For 10 crystals of space group F-43m, the band gap, volume per atom and density of states near the Fermi level were calculated with WC in GPAW and are given below.

| crystal | band gap (eV) | volume per atom (Å³) | DOS within 0.2 eV of the Fermi level (states/eV per atom) |
|---|---|---|---|
| TiCu4Ru | 0.0 | 12.5 | 1.054 |
| TiCu4Ir | 0.0 | 12.4 | 0.800 |
| TiCu4Ag | 0.0 | 13.1 | 0.686 |
| NiCu2Ag | 0.0 | 12.6 | 0.445 |
| InNiCu2 | 0.0 | 13.3 | 0.416 |
| TiCu4Pt | 0.0 | 12.7 | 0.413 |
| AlNiCu2 | 0.0 | 11.7 | 0.399 |
| NiCu2Sn | 0.0 | 13.4 | 0.370 |
| HfTlIrRu | 0.0 | 16.9 | 0.167 |
| HfInIrRu | 0.0 | 16.5 | 0.126 |

Density of states near the Fermi level and volume per atom mostly move in opposite directions in this set. TiCu4Ag and AlNiCu2 do not follow this: TiCu4Ag has the higher density of states near the Fermi level (0.686 states/eV per atom against 0.399 states/eV per atom), but its volume per atom is larger (13.1 Å³ against 11.7 Å³). Averaged over the 3 crystals that contain ruthenium, the volume per atom is 15.3 Å³, against 12.7 Å³ for the rest. The volume per atom ranges from 11.7 Å³ for AlNiCu2 to 16.9 Å³ for HfTlIrRu.

Measured band gaps are usually larger than those from WC.